Here are 7 point defects in crystals that contain carbon, each with its maximum gap near the Fermi level and distance to the site's neighbours. The numbers come from calculations with PBE, run in Quantum ESPRESSO.

| crystal | crystal structure | defect | max. gap near the Fermi level (eV) | mean distance to neighbours (Å) |
|---|---|---|---|---|
| C | – | O-doped, sheet, cell of 32 atoms | 0.58 | 1.487 |
| Si2PbC3 | Imm2 | Ge-doped, cell of 30 atoms | 0.82 | 2.002 |
| SiC | P6_3mc | N-doped, cell of 48 atoms | 1.33 | 1.927 |
| Li3LaSeC | P3m1 | As-doped, cell of 24 atoms | 1.50 | 2.613 |
| Si2GeC3 | P3m1 | P-doped, cell of 24 atoms | 0.72 | 1.913 |
| ZrSi5C6 | R3 | 16.7% N | 1.13 | 2.041 |
| Si4GeC5 | I-4m2 | Sb-doped, cell of 50 atoms | 1.37 | 2.086 |

The distance to the site's neighbours spans a range from 1.487 Å for O-doped C to 2.613 Å for As-doped Li3LaSeC. The distance to the site's neighbours and the maximum gap near the Fermi level mostly move together. A larger distance to the site's neighbours usually comes with a larger maximum gap near the Fermi level.

Ge-doped Si2PbC3 and N-doped SiC go against this tendency. Ge-doped Si2PbC3 has the larger distance to the site's neighbours, 2.002 Å against 1.927 Å. Yet its maximum gap near the Fermi level is smaller, 0.82 eV against 1.33 eV. N-doped SiC and P-doped Si2GeC3 have nearly the same distance to the site's neighbours, 1.927 Å and 1.913 Å. Their maximum gap near the Fermi level differs clearly, 1.33 eV against 0.72 eV.